Defect formation energy, outward shift of the neighbours and maximum shift of a host atom of point defects in crystals that contain cobalt

In the table, 21 point defects in crystals that contain cobalt are given with their defect formation energy, outward shift of the neighbours and maximum shift of a host atom, which were obtained from SevenNet-0 calculations in SevenNet.

| crystal | crystal structure | defect | defect formation energy (eV) | mean outward shift of neighbours (Å) | max. shift of a host atom (Å) |
|---|---|---|---|---|---|
| Cs2ScCoBr6 | P-3m1 | Cs vacancy, cell of 29 atoms | 2.079 | 0.03 | 0.074 |
| ZrCoSb | half-Heusler | Co-on-Sb antisite, cell of 24 atoms | 1.971 | 0.00 | 0.241 |
| Al4CoNi3 | Im-3m | Ni-on-Al antisite, cell of 32 atoms | 0.868 | 0.06 | 0.092 |
| ScInCo6N2 | P4/mmm | N vacancy, cell of 39 atoms | 1.337 | -0.02 | 0.191 |
| Co4WMo | F-43m | Co-on-Mo antisite, cell of 24 atoms | 0.714 | -0.03 | 0.105 |
| Mn3Co2Ni7 | P2/m | Ni vacancy (site 5 of 5), cell of 23 atoms | 1.012 | -0.02 | 0.157 |
| AlCoCu | P3m1 | Cu vacancy, cell of 26 atoms | 1.066 | -0.02 | 0.035 |
| Co | fcc | Co vacancy, cell of 26 atoms | 0.891 | -0.02 | 0.019 |
| TiNbCo4 | F-43m | Co-on-Ti antisite, cell of 24 atoms | 1.252 | -0.04 | 0.173 |
| CoSbS | P2_13 | S-on-Co antisite, cell of 24 atoms | 1.012 | 0.30 | 0.410 |
| CaAl9CoAu | P-6m2 | Co-on-Al antisite (10-fold site), cell of 24 atoms | -0.359 | -0.17 | 0.426 |
| HfAl8Co4 | I4/mmm | Co vacancy, cell of 25 atoms | 1.530 | -0.02 | 0.085 |
| TiCrCo4 | F-43m | Co-on-Ti antisite, cell of 24 atoms | 2.128 | -0.03 | 0.075 |
| Co3PdSi4 | R3 | Pd-on-Si antisite (next to 6 Co, 1 Pd and 6 Si), cell of 32 atoms | 0.708 | 0.03 | 0.188 |
| Y2Ga8Co | P4/mmm | Ga vacancy (site 2 of 3), cell of 32 atoms | 0.786 | -0.03 | 0.225 |
| CoNiSi4 | Pmmn | Si-on-Ni antisite, cell of 24 atoms | 2.305 | 0.10 | 0.140 |
| FeCo6Pt | P4/mmm | Fe vacancy, cell of 31 atoms | 1.356 | -0.05 | 0.075 |
| Ga3Co2Ir | P4/mmm | Ga vacancy (next to 8 Co and 6 Ga), cell of 23 atoms | 1.716 | -0.02 | 0.142 |
| Zr4Co7Ge6 | Im-3m | Zr-on-Co antisite (6-fold site), cell of 34 atoms | 0.248 | 0.13 | 0.134 |
| Ti2MnCo | Heusler | Mn-on-Co antisite, cell of 32 atoms | 0.160 | 0.01 | 0.006 |
| VCoSi | I-4m2 | V vacancy, −1% biaxial strain in the (001) plane, cell of 23 atoms | 1.448 | -0.55 | 0.548 |

The defect formation energy cannot be told from the maximum shift of a host atom here, since no clear relation between the two is found. The defect formation energy of the Si-on-Ni antisite in CoNiSi4, 2.305 eV, is the highest value in the table. At the other end, -0.359 eV is obtained for the Co-on-Al antisite in CaAl9CoAu. All defects are taken as neutral. Their energies are given for atoms exchanged with the pure elements.